A look at crystals that contain gallium through their elastic constant C12, elastic constant C33, longitudinal speed of sound and density of states near the Fermi level

The table below lists the elastic constant C12, elastic constant C33, longitudinal speed of sound and density of states near the Fermi level of 7 crystals that contain gallium, all calculated with PBEsol in VASP 6.6.1.

| crystal | structure | C12 (GPa) | C33 (GPa) | longitudinal speed of sound (km/s) | DOS within 0.2 eV of the Fermi level (states/eV per atom) |
|---|---|---|---|---|---|
| Ga2TeS | R-3m | 54.03 | 83.6 | 4.0 | 0.409 |
| GaCuAg | P3m1 | 103.52 | 192.0 | 4.1 | 0.302 |
| Zr2GaSb3 | P-4m2 | 65.93 | 197.5 | 5.0 | 0.361 |
| Li2GaNi3 | R-3m | 67.80 | 197.7 | 5.6 | 0.597 |
| Ga2Cu | CdI2 type | 76.01 | 208.2 | 4.2 | 0.263 |
| Zr2GaC | P6_3/mmc | 76.98 | 235.7 | 6.3 | 0.369 |
| Ga2CoRu | P4/mmm | 161.53 | 323.2 | 5.9 | 0.587 |

The highest longitudinal speed of sound belongs to Zr2GaC (6.3 km/s), while Ga2TeS has the lowest (4.0 km/s). The longitudinal speed of sound and the elastic constant C33 are broadly linked, in that crystals with a higher longitudinal speed of sound mostly show a higher elastic constant C33. The tendency does not hold everywhere. Compared with Ga2Cu, Zr2GaSb3 has a higher longitudinal speed of sound (5.0 km/s against 4.2 km/s) but a lower elastic constant C33 (197.5 GPa against 208.2 GPa).